Below, 18 crystals that contain indium with their Debye temperature and elastic constant C33, each value calculated at the MACE-MPA-0 level in MACE.

```
crystal,structure,elastic Debye temperature (K),C33 (GPa)
Li2GaInS4,I-4,314.6,58.23
In4CdAs4Te,R3m,194.4,88.86
GaInAs2,R3m,234.1,105.23
InBSb2,P3m1,197.2,109.55
InCuSn2O6,R3,375.2,121.14
La4InTe3,I4/mmm,194.3,125.72
Ti2InGe,P6_3/mmc,269.5,148.44
ScInN2,P-4m2,386.1,154.47
InNi2AgSb,P3m1,273.3,158.15
Al2Ga3InP3N3,P31m,422.4,174.13
AlInCoRu,P4mm,391.4,201.50
InCuSi2O6,R3,548.7,220.34
Sr2InPO6,P4/mmm,529.0,221.61
YInN2,R-3m,443.2,235.16
AlGaIn6N8,P3m1,420.4,240.66
Sc5In2N7,R-3m,659.8,303.57
Sc2InCuO4,P-6m2,452.9,359.13
Sc2Al2InN5,R-3m,700.7,390.89
```

Of all entries, Sc2Al2InN5 has the highest elastic constant C33, at 390.89 GPa. Li2GaInS4 has the lowest, at 58.23 GPa. In most cases, the crystal with the higher Debye temperature also has the higher elastic constant C33. Li2GaInS4 and La4InTe3 do not fit the tendency. The Debye temperature of Li2GaInS4 is higher (314.6 K against 194.3 K), while its elastic constant C33 is lower (58.23 GPa against 125.72 GPa). Another case of this kind concerns InCuSi2O6 and AlGaIn6N8. Of the two, InCuSi2O6 has the higher Debye temperature, 548.7 K as opposed to 420.4 K, whereas its elastic constant C33 is lower: 220.34 GPa against 240.66 GPa for AlGaIn6N8.